Maximum shift of a host atom, gap between filled and empty levels and defect formation energy of point defects in crystals that contain tungsten

Calculated maximum shift of a host atom, gap between filled and empty levels and defect formation energy for 7 point defects in crystals that contain tungsten. Method r2SCAN, program VASP 6.6.1.

| crystal | crystal structure | defect | max. shift of a host atom (Å) | gap between filled and empty levels (eV) | defect formation energy (eV) |
|---|---|---|---|---|---|
| Sc3Al3WO12 | R3 | Al vacancy, cell of 37 atoms | 0.865 | 1.642 | 10.3 |
| CaWO4 | I4_1/a | W vacancy, cell of 23 atoms | 1.069 | 0.920 | 13.6 |
| WO3 | ReO3 type | O interstitial, cell of 33 atoms | 0.006 | 0.000 | 3.4 |
| Ba2ZnWO6 | Fm-3m | W-on-Zn antisite, cell of 40 atoms | 0.059 | 0.000 | 1.5 |
| TiWN2 | Pmm2 | W vacancy, cell of 31 atoms | 0.141 | 0.000 | 2.1 |
| WMoO6 | P4mm | O vacancy (next to 1 Mo), cell of 31 atoms | 0.477 | 0.000 | 3.2 |
| W2MoSi6 | C222 | Si-on-W antisite, cell of 36 atoms | 0.113 | 0.000 | 5.0 |

Where the defect formation energy is higher, the gap between filled and empty levels is mostly larger too. The W vacancy in CaWO4 and the Al vacancy in Sc3Al3WO12 go against the trend. Defect formation energy: 13.6 eV and 10.3 eV. Gap between filled and empty levels: 0.920 eV and 1.642 eV, so the gap between filled and empty levels of the W vacancy in CaWO4 is smaller. Of all entries, the W vacancy in CaWO4 has the highest defect formation energy and the W-on-Zn antisite in Ba2ZnWO6 the lowest (13.6 eV and 1.5 eV). All defects are neutral, and defect energies are given for exchange of atoms with the pure elements.